**Surface energy and mean nearest-neighbour distance of films with (10-10) faces that contain palladium**

Here we compare surface energy and mean nearest-neighbour distance for 12 films with (10-10) faces that contain palladium. The values come from calculations with MACE-MPA-0, run in MACE 0.3.16.

| crystal | crystal structure | film | surface energy (J/m²) | mean nearest-neighbour distance (Å) |
|---|---|---|---|---|
| LaZnPd2(10-10) | P6_3/mmc | 11.4 Å | 1.241 | 2.719 |
| PdSb(10-10) | NiAs type | 7.2 Å | 0.559 | 2.704 |
| CuPd3Sn4(10-10) | P-3m1 | 7.1 Å | 0.727 | 2.673 |
| Pd2Te3(10-10) | R-3 | 8.1 Å | 0.425 | 2.636 |
| MnPdGe(10-10) | P-62m | 4.1 Å | 1.166 | 2.592 |
| Pd6SiGe2(10-10) | P-62m | 5.8 Å | 1.245 | 2.497 |
| NiPd(10-10) | P-3m1 | 4.6 Å | 1.392 | 2.489 |
| CoPd(10-10) | NiAs type | 4.6 Å | 1.495 | 2.471 |
| Pd2Si(10-10) | P-62m | 17.0 Å | 1.419 | 2.456 |
| Ni2Pd(10-10) | CdI2 type | 6.9 Å | 1.848 | 2.452 |
| Co2Pd(10-10) | CdI2 type | 4.6 Å | 1.919 | 2.421 |
| NiPdSi(10-10) | P-62m | 5.3 Å | 1.651 | 2.337 |

LaZnPd2(10-10) has the largest mean nearest-neighbour distance in the table, at 2.719 Å. NiPdSi(10-10) has the smallest mean nearest-neighbour distance, at 2.337 Å. As a rule, a larger mean nearest-neighbour distance goes with a lower surface energy. Some crystals may not follow it. Not every crystal fits. LaZnPd2(10-10) has a larger mean nearest-neighbour distance than Pd2Te3(10-10) (2.719 Å against 2.636 Å), but a higher surface energy (1.241 J/m² against 0.425 J/m²). Compare LaZnPd2(10-10) with PdSb(10-10). Their mean nearest-neighbour distance values, 2.719 Å and 2.704 Å, nearly match. Their surface energy values, 1.241 J/m² and 0.559 J/m², clearly do not.